This table holds the electron affinity, minimum direct gap and ionisation energy of 6 films that contain sodium. All values were computed in Quantum ESPRESSO 7.5 at the LDA level. All structures used here come from an earlier relaxation with r2SCAN.

| crystal | crystal structure | film | electron affinity (eV) | minimum direct gap (eV) | ionisation energy (eV) |
|---|---|---|---|---|---|
| NaBF4(100) | Cmcm | 10.2 Å | 2.0 | 7.8 | 9.74 |
| Na3Sb(0001) | P6_3/mmc | 19.1 Å | 2.6 | 0.4 | 3.01 |
| NaReO4(001) | I4_1/a | 11.5 Å | 4.9 | 3.5 | 8.34 |
| NaMoO3F(010) | P2_1/m | 3.7 Å | 4.5 | 3.8 | 8.33 |
| NaSbO2(001) | C2/c | 10.9 Å | 3.4 | 1.7 | 5.04 |
| Na2PtH6(110) | Fm-3m | 10.2 Å | 2.9 | 3.5 | 6.32 |

On the whole, the minimum direct gap rises with the ionisation energy: where the ionisation energy is higher, the minimum direct gap tends to be larger too. Compare NaReO4(001) and NaMoO3F(010): the ionisation energy is 8.34 eV for NaReO4(001) and 8.33 eV for NaMoO3F(010), while the minimum direct gap is 3.5 eV and 3.8 eV. So here the higher ionisation energy goes with the smaller minimum direct gap. The minimum direct gap ranges from 0.4 eV for Na3Sb(0001) up to 7.8 eV for NaBF4(100).